**Calculated maximum atomic spin moments of crystals of three elements**

For 9 crystals of three elements we compute the maximum atomic spin moments with PBE in GPAW. The table gives the values. The structures come from a prior relaxation with PBEsol. The column for the mean atomic mass follows from each formula and needs no calculation.

| crystal | mean atomic mass (u) | max. spin moment of an atom (μB) |
|---|---|---|
| CoNiRu (I4mm) | 72.90 | 0.93 |
| Fe3CoNi3 (Cm) | 57.51 | 2.55 |
| CoAuAs (P-62m) | 110.27 | 0.96 |
| Li2MnF6 (P4_2/mnm) | 20.31 | 2.69 |
| Co3Au3Sn2 (P-6m2) | 125.64 | 1.16 |
| Li3FeN2 (Ibam) | 17.45 | 0.76 |
| AgMo2Te4 (spinel) | 115.74 | 1.93 |
| CoPdB (Ima2) | 58.72 | 0.78 |
| CaMn2Sb2 (P-3m1) | 78.69 | 3.58 |

In this table the mean atomic mass and the maximum atomic spin moment show no clear relation. Among the crystals, CaMn2Sb2 reaches the largest maximum atomic spin moment with 3.58 μB, while Li3FeN2 shows the smallest maximum atomic spin moment with 0.76 μB. For the 5 crystals that contain cobalt, the mean maximum atomic spin moment is 1.28 μB, compared with 2.24 μB for the rest.